# Crystals that contain platinum and their maximum zone-centre phonon frequency without LO shift, elastic constant C12 and Poisson's ratio

The numbers below are calculated, not measured. They give maximum zone-centre phonon frequency without LO shift, elastic constant C12 and Poisson's ratio for 6 crystals that contain platinum, from CHGNet 0.3.0 runs in the chgnet package.

| crystal | structure | max. phonon at Γ, no LO shift (cm⁻¹) | C12 (GPa) | Poisson's ratio |
|---|---|---|---|---|
| GaPt3 | Cu3Au type | 132 | 199.3 | 0.467 |
| InPt3 | Cu3Au type | 143 | 177.4 | 0.449 |
| AuPt | P4/mmm | 119 | 184.8 | 0.439 |
| ZnPt3 | Cu3Au type | 142 | 194.5 | 0.434 |
| Cs2AuPtF6 | Fm-3m | 531 | 41.0 | 0.476 |
| AlPt3 | Cu3Au type | 194 | 182.6 | 0.431 |

For maximum zone-centre phonon frequency without LO shift, Cs2AuPtF6 is at the top with 531 cm⁻¹. AuPt is at the bottom with 119 cm⁻¹. If you sort by maximum zone-centre phonon frequency without LO shift, the elastic constant C12 mostly drops as you go. A higher maximum zone-centre phonon frequency without LO shift tends to mean a lower elastic constant C12. The trend breaks for GaPt3 and AuPt. Their maximum zone-centre phonon frequencies without LO shift are 132 cm⁻¹ and 119 cm⁻¹, their elastic constants C12 199.3 GPa and 184.8 GPa. So GaPt3 has the higher maximum zone-centre phonon frequency without LO shift but a higher elastic constant C12. Look at AlPt3 194 cm⁻¹, GaPt3 132 cm⁻¹, InPt3 143 cm⁻¹. One element goes down its group, but the maximum zone-centre phonon frequency without LO shift doesn't move in one direction.